# Crystals of space group I4/mmm: density of states near the Fermi level, mean nearest-neighbour distance and density

Below are 11 crystals of space group I4/mmm. The columns give their density of states near the Fermi level, mean nearest-neighbour distance and density. These values come from r2SCAN calculations in VASP. Unlike the other values, the mean atomic mass is not computed. It comes from the formula alone.

```
crystal,DOS within 0.2 eV of the Fermi level (states/eV per atom),mean nearest-neighbour distance (Å),mean atomic mass (u),density (g/cm³)
Al3Cu,0.34,2.74,36.1,4.1
ZrZn3,0.34,2.75,71.8,7.3
SrIn2Si2,0.38,2.78,74.7,5.1
TiGe2,0.84,2.75,64.4,6.7
KC2,1.32,1.84,21.0,1.5
CaCo2As2,0.43,2.48,61.6,6.3
Ti2NbN3,0.43,2.11,38.4,6.4
LaN2,0.62,1.70,55.6,6.4
Ca2HgH6,0.06,2.08,31.9,4.7
KN2,0.63,1.68,22.4,2.0
Sr2Ti2As2OF2,0.38,2.37,52.8,4.9
```

Crystals with a higher density mostly have a higher mean atomic mass as well. This is a tendency, not a strict rule. Ti2NbN3 and SrIn2Si2 go against this tendency. Ti2NbN3 has the higher density, 6.4 g/cm³ against 5.1 g/cm³. Yet its mean atomic mass is lower, 38.4 u against 74.7 u. The volume per atom of SrIn2Si2 is 24.46 Å³. For Ti2NbN3 it is 9.97 Å³. Density equals mean atomic mass divided by volume per atom. The larger volume outweighs the heavier atoms of SrIn2Si2. This is why SrIn2Si2 is less dense than Ti2NbN3. The highest density belongs to ZrZn3, with 7.3 g/cm³. The lowest belongs to KC2, with 1.5 g/cm³. Compare CaCo2As2 with Ti2NbN3. Their densities are close, 6.3 g/cm³ and 6.4 g/cm³. Their mean atomic masses are not, 61.6 u and 38.4 u.